## Log entry, crystals of space group C2 that contain tin: band gaps

For this entry we calculated the band gaps of 16 crystals of space group C2 that contain tin, using PBE as implemented in VASP. Before these calculations, all structures had been relaxed with PBEsol. No calculation is needed for the mean atomic mass: it follows from the chemical formula.

```
crystal,mean atomic mass (u),band gap (eV)
InAu4Sn,170.23,0.000
FePdSnPb3,150.43,0.000
NiAuSn6Bi2,138.59,0.000
FePdSn2Pb2,135.68,0.000
La2AuPt3Si2Sn2,135.36,0.000
FePdSn3Pb,120.93,0.000
ZrHfSn2Se8,94.91,0.896
Si5Sn7,80.95,0.201
SiSn3O8,42.68,1.351
GeSnO4,42.56,2.500
Sn3CO8,41.34,1.140
SnSiO4,35.13,2.618
Si2GeSnO8,31.29,3.411
Si2SnO6,30.10,3.407
Si4GeSnO12,27.54,3.751
Si6GeSnO16,25.66,3.965
```

On the whole, the band gap goes down as the mean atomic mass goes up. Expect some exceptions. An exception to watch for is ZrHfSn2Se8. Its mean atomic mass of 94.91 u is above the 80.95 u of Si5Sn7, and still its band gap (0.896 eV) is larger than that of Si5Sn7 (0.201 eV). Averaged over the 8 crystals that contain oxygen, the band gap is 2.768 eV, compared with 0.137 eV for the remaining ones.